# Volume per atom and band gap of crystals with the zinc-blende structure, calculated values

We report the volume per atom and band gap of 10 crystals with the zinc-blende structure. Each value was calculated with r2SCAN, as implemented in VASP.

```
crystal  volume per atom (Å³)  band gap (eV)
OsTe                     25.2           0.00
ScB                      19.5           0.00
AuBi                     32.3           0.00
CdSe                     29.0           1.02
CdTe                     35.3           1.16
LaBi                     50.4           1.50
CdS                      25.5           1.54
LuBi                     41.5           1.82
BaTe                     60.5           2.95
FrI                      87.9           3.99
```

In the series CdS 1.54 eV, CdSe 1.02 eV, CdTe 1.16 eV, the band gap does not change in one direction down the group. Crystals with a larger volume per atom tend to have a larger band gap as well. The trend does not hold for AuBi and CdS. Although the volume per atom of AuBi is larger (32.3 Å³ compared with 25.5 Å³), its band gap is smaller, at 0.00 eV against 1.54 eV.